## Calculated formation energy, bulk modulus and Young's modulus for crystals of space group Pm

Listed here are 13 crystals of space group Pm together with their formation energy, bulk modulus and Young's modulus. The values come from PET-OMat-S calculations run in UPET 0.3.1.

| crystal | formation energy (eV/atom) | bulk modulus (GPa) | Young's modulus (GPa) |
|---|---|---|---|
| SiGeSn3 | 0.09 | 44 | 67 |
| Mg2ZnCdSe4 | −0.95 | 47 | 49 |
| NiCu3Sb3As5 | 0.01 | 85 | 70 |
| Al3InP2N2 | −0.59 | 108 | 143 |
| ZrNi2PdSi4 | −0.46 | 137 | 137 |
| MnNiB2P2 | −0.04 | 153 | 217 |
| Zr4Pd3PtSi3Ge | −1.01 | 159 | 208 |
| Y3Sc4AlN8 | −1.71 | 163 | 278 |
| Fe4CoNi | 0.00 | 171 | 194 |
| PdPtSi | −0.69 | 186 | 134 |
| FePd3B4 | −0.05 | 195 | 177 |
| CoRu3Si3Ge | −0.44 | 196 | 241 |
| TaNb3PN3 | −0.90 | 264 | 392 |

Of all entries, SiGeSn3 shows the lowest bulk modulus, 44 GPa, while TaNb3PN3 shows the highest, 264 GPa. In most cases, a crystal whose Young's modulus is higher also has a higher bulk modulus. For MnNiB2P2 and PdPtSi, the relation is reversed. The Young's modulus of MnNiB2P2 is higher (217 GPa against 134 GPa), but its bulk modulus is lower (153 GPa against 186 GPa). The same kind of exception appears for Y3Sc4AlN8 and FePd3B4. Of the two, Y3Sc4AlN8 has the higher Young's modulus, 278 GPa against 177 GPa, but its bulk modulus is lower: 163 GPa against 195 GPa for FePd3B4.